Here we have 10 crystals of space group R3. Their transverse speed of sound, density, elastic constant C13 and Young's modulus were computed with GFN1-xTB, using tblite 0.8.0.

```
crystal      transverse speed of sound (km/s)  density (g/cm³)  C13 (GPa)  Young's modulus (GPa)
B6PN5                                   9.051            3.337       82.2                  637.2
Ge7C5                                   3.675            5.421       48.5                  182.9
Co3RhSi4                                3.130            6.669      138.4                  174.6
Si6Ge7Sn                                3.051            3.992       45.8                   95.9
AlGa7As6N2                              2.472            5.471       34.4                   85.2
Al7As6P                                 2.822            3.676       41.4                   76.8
AlGa7Sb2As6                             2.335            5.525       37.8                   76.7
In8AsP7                                 2.242            5.278       51.2                   70.3
Ge7Sn5                                  2.031            5.643       43.9                   62.6
Ga3InO6                                 1.844            6.304       72.0                   60.7
```

The Young's modulus and the transverse speed of sound move in the same direction for most of these crystals, with a higher Young's modulus generally meaning a higher transverse speed of sound. Look at AlGa7As6N2 and Al7As6P to see that the rule is not strict: AlGa7As6N2 has a higher Young's modulus (85.2 GPa against 76.8 GPa), but a lower transverse speed of sound (2.472 km/s against 2.822 km/s).